# Computed outward shift of the neighbours, density of states near the Fermi level, maximum shift of a host atom and defect formation energy for aluminium vacancies in crystals that contain ruthenium

The table lists the outward shift of the neighbours, density of states near the Fermi level, maximum shift of a host atom and defect formation energy of 10 aluminium vacancies in crystals that contain ruthenium. All values were calculated with PBEsol in VASP.

```
crystal,crystal structure,defect,mean outward shift of neighbours (Å),DOS within 0.4 eV of the Fermi level (states/eV per atom),max. shift of a host atom (Å),defect formation energy (eV)
Al8Cu2PtRu,C222,"Al vacancy (next to 11 Al, 2 Cu, 1 Pt and 1 Ru), cell of 35 atoms",0.0,0.4,0.26,1.705
Al3Ru2,I4/mmm,"Al vacancy (next to 9 Al and 5 Ru), cell of 24 atoms",0.0,0.5,0.21,3.119
Al4CuRu,I422,"Al vacancy, cell of 23 atoms",0.0,0.5,0.20,1.751
Al4NiRhRu2,Pmm2,"Al vacancy (next to 6 Al, 2 Rh and 6 Ru), cell of 31 atoms",0.0,0.5,0.06,4.465
Al6Ni2IrRu3,P4mm,"Al vacancy (next to 6 Al, 2 Ir, 2 Ni and 4 Ru), cell of 23 atoms",0.0,0.5,0.09,3.874
Al6CuRu5,Cmmm,"Al vacancy (next to 6 Al and 8 Ru), cell of 23 atoms",0.0,0.7,0.11,4.662
AlRu,R-3m,"Al vacancy, +1% biaxial strain in the (111) plane, cell of 31 atoms",-0.1,0.9,0.14,3.420
Al2CoRu,Heusler,"Al vacancy, cell of 31 atoms",0.0,0.9,0.11,4.425
AlGaRu2,P4/mmm,"Al vacancy, cell of 31 atoms",-0.1,0.9,0.05,4.439
AlCoNiRu,F-43m,"Al vacancy, cell of 31 atoms",-0.2,1.3,0.34,3.369
```

Where the defect formation energy is higher, the maximum shift of a host atom is usually smaller. The Al vacancy in Al6CuRu5 and the Al vacancy in AlGaRu2 run the other way. The defect formation energy of the Al vacancy in Al6CuRu5, at 4.662 eV, is higher than the 4.439 eV of the Al vacancy in AlGaRu2, yet the maximum shift of a host atom of the Al vacancy in Al6CuRu5 is larger, at 0.11 Å against 0.05 Å.

The Al vacancy in AlRu and the Al vacancy in AlCoNiRu are almost level in defect formation energy, at 3.420 eV and 3.369 eV. In maximum shift of a host atom they are well apart, at 0.14 Å and 0.34 Å. The largest maximum shift of a host atom belongs to the Al vacancy in AlCoNiRu (0.34 Å), the smallest maximum shift of a host atom to the Al vacancy in AlGaRu2 (0.05 Å).

These energies are for neutral defects, taking the pure elements as the source and sink of atoms.